**Calculated formation energy and Fermi velocity of crystals of space group P-3m1**

The table lists the formation energy and Fermi velocity of 16 crystals of space group P-3m1, calculated with PBE in SIESTA.

<table>
<tr><th>crystal</th><th>formation energy (eV/atom)</th><th>mean Fermi velocity (×10⁵ m/s)</th></tr>
<tr><td>ZrMoN2</td><td>−1.0660</td><td>3.49</td></tr>
<tr><td>HfCrN2</td><td>−1.0564</td><td>4.45</td></tr>
<tr><td>HfMoN2</td><td>−1.0267</td><td>3.78</td></tr>
<tr><td>VWN2</td><td>−0.8647</td><td>4.86</td></tr>
<tr><td>HfMoP2</td><td>−0.8575</td><td>3.82</td></tr>
<tr><td>FeMoP2</td><td>−0.4994</td><td>2.85</td></tr>
<tr><td>TaWC2</td><td>−0.1203</td><td>4.49</td></tr>
<tr><td>NiAuSn2</td><td>−0.1195</td><td>6.92</td></tr>
<tr><td>AlAg</td><td>−0.0326</td><td>9.01</td></tr>
<tr><td>CrNiTe2</td><td>−0.0167</td><td>3.75</td></tr>
<tr><td>CrMoC2</td><td>−0.0151</td><td>2.94</td></tr>
<tr><td>In2Ag</td><td>0.0215</td><td>10.01</td></tr>
<tr><td>Fe2Pd</td><td>0.0533</td><td>2.56</td></tr>
<tr><td>Al2CuAg</td><td>0.0686</td><td>9.86</td></tr>
<tr><td>Mn2Pd</td><td>0.1163</td><td>3.47</td></tr>
<tr><td>SiSn</td><td>0.2495</td><td>4.23</td></tr>
</table>

Sorting by Fermi velocity gives no consistent order in formation energy. Crystals that contain nitrogen, 4 in number, show a mean formation energy of −1.0034 eV/atom, while the others show −0.0960 eV/atom.